Crystals that contain silicon: maximum atomic spin moments

I calculated the maximum atomic spin moments of 6 crystals that contain silicon with WC, using GPAW, and the table lists the results. The structures used here had been relaxed beforehand with PBE, not with the method of the calculations themselves. The mean atomic mass in the table is not a result of the calculations. It follows directly from the formula.

| crystal | mean atomic mass (u) | max. spin moment of an atom (μB) |
|---|---|---|
| Co2SiGe (Pmn2_1) | 54.6 | 0.31 |
| FeCo2Si (Heusler) | 50.4 | 2.69 |
| Co7SiGe (P3m1) | 57.0 | 1.56 |
| Nb5Mn5Si6 (P31m) | 56.7 | 2.59 |
| CoNiSi (half-Heusler) | 48.6 | 1.14 |
| LaFe3Si2 (P6/mmm) | 60.4 | 1.26 |

In this table the maximum atomic spin moment and the mean atomic mass show no clear relation. No crystal here exceeds the maximum atomic spin moment of FeCo2Si, which is 2.69 μB, and none falls below that of Co2SiGe, which is 0.31 μB.